The following table gives mean nearest-neighbour distance and maximum atomic spin moment for 11 crystals of three elements, as calculated by Quantum ESPRESSO 7.5 at the PBEsol level.

| crystal | mean nearest-neighbour distance (Å) | max. spin moment of an atom (μB) |
|---|---|---|
| Ti2MnO4 (spinel) | 1.99 | 3.59 |
| AlFeCo2 (Cmcm) | 2.42 | 2.77 |
| Mn2PCl (R-3m) | 2.39 | 2.64 |
| InRuF4 (P-43m) | 2.08 | 2.38 |
| LaMnSi (P4/nmm) | 2.60 | 1.80 |
| CoNi2Sn (Heusler) | 2.54 | 1.46 |
| MgGa6Co6 (P6/mmm) | 2.46 | 0.61 |
| TaVN2 (P4/mmm) | 2.12 | 0.51 |
| AlNi6Pd (P4/mmm) | 2.49 | 0.50 |
| Ga2Cu4O7 (P6_3/mmc) | 1.93 | 0.49 |
| ZnCo3C (Pm-3m) | 1.99 | 0.35 |

Across the listed crystals, maximum atomic spin moment and mean nearest-neighbour distance vary without a clear connection. Mean nearest-neighbour distance: maximum 2.60 Å for LaMnSi, minimum 1.93 Å for Ga2Cu4O7.